Calculated outward shift of the neighbours, defect formation energy and maximum shift of a host atom of point defects in crystals that contain phosphorus

The outward shift of the neighbours, defect formation energy and maximum shift of a host atom of 15 point defects in crystals that contain phosphorus are collected here. Each value is the result of a calculation with MACE-MPA-0 in MACE.

| crystal | crystal structure | defect | mean outward shift of neighbours (Å) | defect formation energy (eV) | max. shift of a host atom (Å) |
|---|---|---|---|---|---|
| In3SbP2 | P3m1 | Sb-on-P antisite (site 2 of 2), cell of 24 atoms | 0.177 | 0.24 | 0.210 |
| Al3Ga2InP6 | Cm | In-on-Ga antisite (site 2 of 2), cell of 36 atoms | 0.140 | 0.55 | 0.146 |
| AlIn2As2P | Cm | Al-on-P antisite, cell of 36 atoms | 0.089 | 2.10 | 0.176 |
| In6SbAsP4 | Pm | Sb-on-In antisite (site 1 of 6), cell of 24 atoms | 0.082 | 1.32 | 0.095 |
| Si3P4 | I-43d | P-on-Si antisite, cell of 28 atoms | −0.021 | 0.83 | 0.049 |
| Al2Ga4As3P3 | P3m1 | P-on-Al antisite (next to 4 P), cell of 36 atoms | −0.047 | 2.46 | 0.140 |
| Be2Si2As3P | Pm | Si vacancy (next to 3 As and 1 P), cell of 31 atoms | −0.062 | 2.11 | 0.382 |
| Al2In3P5 | Imm2 | Al vacancy, cell of 29 atoms | −0.114 | 3.79 | 0.230 |
| Al5InP6 | P3m1 | Al vacancy (site 1 of 5), cell of 47 atoms | −0.151 | 3.74 | 0.221 |
| AlP | I-4m2 | Al vacancy, −2% biaxial strain in the (001) plane, cell of 31 atoms | −0.154 | 3.32 | 0.158 |
| AlInP2 | P-4m2 | In vacancy, −1% biaxial strain in the (001) plane, cell of 31 atoms | −0.244 | 2.71 | 0.277 |
| Al2AsP | P-4m2 | Al vacancy, cell of 31 atoms | −0.249 | 3.55 | 0.498 |
| GaBP2 | P3m1 | B-on-Ga antisite (site 1 of 2), cell of 32 atoms | −0.249 | −0.07 | 0.261 |
| GaIn5As2P4 | Cm | P vacancy (site 2 of 4), cell of 23 atoms | −0.311 | 1.80 | 0.543 |
| In3AsP2 | P3m1 | As vacancy, cell of 23 atoms | −0.399 | 1.92 | 0.430 |

In most pairs of crystals, the one with the larger outward shift of the neighbours has the smaller maximum shift of a host atom. Not every crystal fits. The Sb-on-P antisite in In3SbP2 has the larger outward shift of the neighbours (0.177 Å, against −0.021 Å for the P-on-Si antisite in Si3P4) but the larger maximum shift of a host atom (0.210 Å, against 0.049 Å). The outward shift of the neighbours ranges from −0.399 Å for the As vacancy in In3AsP2 to 0.177 Å for the Sb-on-P antisite in In3SbP2.

All defects here are neutral, and their energies refer to exchange of atoms with the pure elements.